# Table of elastic constant C33, bulk modulus and Debye temperature for crystals that contain palladium

This table holds calculated elastic constant C33, bulk modulus and Debye temperature for 11 crystals that contain palladium. The calculations used MEAM and were run in LAMMPS.

```
crystal  structure  C33 (GPa)  bulk modulus (GPa)  elastic Debye temperature (K)
Pd8Mo       I4/mmm        250                 210                          297.4
Co4Pd       I4/mmm        328                 221                          482.2
FePd          P3m1        227                 173                          305.7
AlPd8       I4/mmm        229                 191                          278.1
Co3Pd2      I4/mmm        504                 258                          522.6
NiPd         P-3m1        292                 186                          353.9
FePd       WC type        201                 172                          298.8
Ni2Pd    CdI2 type        311                 187                          387.9
Ni2Pd        P-3m1        311                 187                          387.9
Ni2Pd       I4/mmm        231                 187                          391.4
Co5Pd3       P-6m2        332                 208                          390.7
```

Of the crystals in the table, Co3Pd2 has the highest elastic constant C33, at 504 GPa, and FePd (WC type) has the lowest elastic constant C33, at 201 GPa. Where the Debye temperature is higher, the elastic constant C33 is mostly higher too.

Ni2Pd (I4/mmm) does not follow this: its Debye temperature is higher than that of Ni2Pd (CdI2 type) (391.4 K against 387.9 K), yet its elastic constant C33 is lower (231 GPa against 311 GPa). The 3 crystals that contain cobalt have a mean elastic constant C33 of 388 GPa, the others a mean of 256 GPa.